# Results for point defects in crystals that contain tantalum: change in volume per atom, distance to the site's neighbours, gap between filled and empty levels and maximum atomic spin moment

For 8 point defects in crystals that contain tantalum, the change in volume per atom, distance to the site's neighbours, gap between filled and empty levels and maximum atomic spin moment were calculated with HSE06 in the unnamed plane-wave code and are given below.

```json
[
  {"crystal": "GdTaO4", "crystal structure": "C2/c", "defect": "P-doped, cell of 24 atoms", "change in volume (%)": 4.78, "mean distance to neighbours (Å)": 2.44, "gap between filled and empty levels (eV)": 1.4, "max. spin moment of an atom (μB)": 6.95},
  {"crystal": "Ta2O5", "crystal structure": "Pmmn", "defect": "25% Mn", "change in volume (%)": -3.77, "mean distance to neighbours (Å)": 1.90, "gap between filled and empty levels (eV)": 1.1, "max. spin moment of an atom (μB)": 2.57},
  {"crystal": "Ta3N5", "crystal structure": "Cmcm", "defect": "Re-doped, cell of 48 atoms", "change in volume (%)": -0.26, "mean distance to neighbours (Å)": 2.07, "gap between filled and empty levels (eV)": 1.1, "max. spin moment of an atom (μB)": 0.97},
  {"crystal": "TaNO", "crystal structure": "C2/m", "defect": "Ge-doped, cell of 36 atoms", "change in volume (%)": -0.85, "mean distance to neighbours (Å)": 2.02, "gap between filled and empty levels (eV)": 1.7, "max. spin moment of an atom (μB)": 0.60},
  {"crystal": "LiTaO3", "crystal structure": "R3c", "defect": "Sc-doped, cell of 70 atoms", "change in volume (%)": 0.85, "mean distance to neighbours (Å)": 2.07, "gap between filled and empty levels (eV)": 1.3, "max. spin moment of an atom (μB)": 0.58},
  {"crystal": "YTaO4", "crystal structure": "C2/c", "defect": "12.5% Mo", "change in volume (%)": -0.09, "mean distance to neighbours (Å)": 1.87, "gap between filled and empty levels (eV)": 2.3, "max. spin moment of an atom (μB)": 0.55},
  {"crystal": "MgTa2O6", "crystal structure": "P4_2/mnm", "defect": "P-doped, cell of 36 atoms", "change in volume (%)": 3.85, "mean distance to neighbours (Å)": 2.39, "gap between filled and empty levels (eV)": 1.9, "max. spin moment of an atom (μB)": 0.47},
  {"crystal": "TaBiO4", "crystal structure": "P-1", "defect": "Ge-doped, cell of 24 atoms", "change in volume (%)": -0.46, "mean distance to neighbours (Å)": 2.43, "gap between filled and empty levels (eV)": 2.0, "max. spin moment of an atom (μB)": 0.20}
]
```

Where the gap between filled and empty levels is larger, the maximum atomic spin moment is usually smaller. P-doped GdTaO4 has a larger gap between filled and empty levels than Re-doped Ta3N5, 1.4 eV against 1.1 eV, but a larger maximum atomic spin moment, 6.95 μB against 0.97 μB. This runs against the trend.